This table brings together 12 films that contain germanium and reports their surface energy, mean nearest-neighbour distance and ionisation energy, which we compute with r2SCAN in the unnamed code.

```
crystal,crystal structure,film,surface energy (J/m²),mean nearest-neighbour distance (Å),ionisation energy (eV)
ZrGeO4(010),Cmmm,6.7 Å,1.007,1.90,7.8
HfGeO4(001),I4_1/a,5.3 Å,1.149,1.83,7.7
In2Ge2O7(110),C2/m,15.7 Å,1.001,1.82,7.7
LaTaSiGeO8(100),I-4m2,10.4 Å,0.690,1.77,7.1
Ca2Ge3O8(110),C2/m,10.3 Å,0.985,1.88,6.9
Ag2GeO3(100),Pmmn,9.1 Å,0.686,1.89,5.5
Ag2GeTeS2(010),Imm2,5.9 Å,0.278,2.35,5.2
SnGeSiC(11-20),R3m,3.8 Å,0.957,2.00,5.1
Cu2GeS3(010),Imm2,22.1 Å,0.376,2.23,4.8
TiPtGe(110),half-Heusler,4.2 Å,1.955,2.46,4.3
Mg2Ge(110),antifluorite,9.0 Å,0.862,2.71,3.9
CaSiGe(11-20),R3m,9.8 Å,1.020,2.60,3.3
```

Crystals with a higher ionisation energy tend to have a smaller mean nearest-neighbour distance. One exception involves ZrGeO4(010) and LaTaSiGeO8(100). Although ZrGeO4(010) has the higher ionisation energy, with 7.8 eV against 7.1 eV, its mean nearest-neighbour distance of 1.90 Å is larger than that of LaTaSiGeO8(100), 1.77 Å. The mean nearest-neighbour distance ranges from 1.77 Å for LaTaSiGeO8(100) to 2.71 Å for Mg2Ge(110).